Crystals that contain tantalum: volume per atom and formation energy

This exercise uses 11 crystals that contain tantalum. Their volume per atom and formation energy come from calculations with r2SCAN+SOC in the unnamed plane-wave code.

```
crystal    structure  volume per atom (Å³)  formation energy (eV/atom)
Hf6Ta         I4/mmm                  21.8                      0.1319
Ta5Nb           R-3m                  18.5                      0.1039
Ta3WMo2       P4/mmm                  16.7                     −0.1687
TiTa2Si6        C222                  14.2                     −0.4962
TaMo3N4        P-3m1                  10.2                     −0.6271
Ta2Nb4C3       P-3m1                  14.0                     −0.6625
TaWCN           Pmm2                  10.6                     −0.7341
Hf2TaC3       I4/mmm                  11.9                     −1.0291
Ta5Nb3N8        Amm2                  10.6                     −1.2660
TaNb5N6        P-6m2                  10.6                     −1.3008
TiTa2NbN4       Pmm2                  10.5                     −1.3847
```

The volume per atom and the formation energy mostly rise together. A crystal with a larger volume per atom usually has a higher formation energy. The trend fails for Hf2TaC3 and TaMo3N4. Their volume per atom values are 11.9 Å³ and 10.2 Å³. Their formation energy values are −1.0291 eV/atom and −0.6271 eV/atom. The formation energy of Hf2TaC3 is lower, although its volume per atom is larger. The formation energy ranges from −1.3847 eV/atom for TiTa2NbN4 to 0.1319 eV/atom for Hf6Ta. Compare TaWCN with TiTa2NbN4. The volume per atom is almost equal, 10.6 Å³ and 10.5 Å³. But the formation energy is −0.7341 eV/atom for TaWCN and −1.3847 eV/atom for TiTa2NbN4.